Calculations with PET-OMat-S, carried out in UPET, yielded the elastic constant C12 and Debye temperature of the 10 crystals of space group P3m1 shown in the table.

| crystal | C12 (GPa) | elastic Debye temperature (K) |
|---|---|---|
| TiTaN | 134.3 | 444.3 |
| Fe3CoNi2 | 4.6 | 482.2 |
| BaSiBH | 5.3 | 449.2 |
| ZrHf2TiC2N2 | 133.7 | 533.8 |
| Ni5Pt3Si4 | 186.5 | 314.2 |
| CoNiPt2 | 161.2 | 296.8 |
| In2Cu2Au | 78.4 | 197.8 |
| Zr4Ta2CN5 | 123.9 | 508.8 |
| B6Sb5As | 47.5 | 477.3 |
| TiNbRuN3 | 197.4 | 512.4 |

The elastic constant C12 ranges from 4.6 GPa for Fe3CoNi2 to 197.4 GPa for TiNbRuN3. The Debye temperature and the elastic constant C12 vary largely independently of each other in the table. Although the Debye temperature is almost equal for TiTaN (444.3 K) and BaSiBH (449.2 K), the elastic constant C12 differs markedly, being 134.3 GPa and 5.3 GPa respectively.

It cannot be concluded from these calculations that all of the crystals can be made. Some exist only on paper.